## Calculated density of states near the Fermi level, density and lattice parameter a of crystals of space group R-3m that contain carbon

For 7 crystals of space group R-3m that contain carbon, the density of states near the Fermi level, density and lattice parameter a were computed with r2SCAN in the unnamed plane-wave code, and the results appear in the table. Unlike the other columns, the mean atomic mass required no calculation beyond the formula.

```
crystal    DOS within 0.2 eV of the Fermi level (states/eV per atom)  mean atomic mass (u)  density (g/cm³)   a (Å)
Mn4C3O                                                         0.359                 33.97            6.174  2.9446
Ti2Ta2VC5                                                      0.323                 56.86            9.165  3.0825
Ta4VC5                                                         0.380                 83.48           12.949  3.1250
TaNb3C4                                                        0.350                 63.46            9.394  3.1644
HfWC2                                                          0.265                 96.59           14.249  3.1657
ZrTa3C4                                                        0.269                 85.26           12.277  3.1933
YTaC2                                                          0.148                 73.47            9.275  3.2969
```

Where the density of states near the Fermi level was higher, the lattice parameter a was usually smaller. One exception was Ta4VC5 compared with Mn4C3O. Its density of states near the Fermi level was higher, at 0.380 states/eV per atom versus 0.359 states/eV per atom, but its lattice parameter a, at 3.1250 Å, was larger than the 2.9446 Å of Mn4C3O. No crystal in the table exceeded the density of states near the Fermi level of Ta4VC5, which came to 0.380 states/eV per atom, and none fell below the 0.148 states/eV per atom of YTaC2.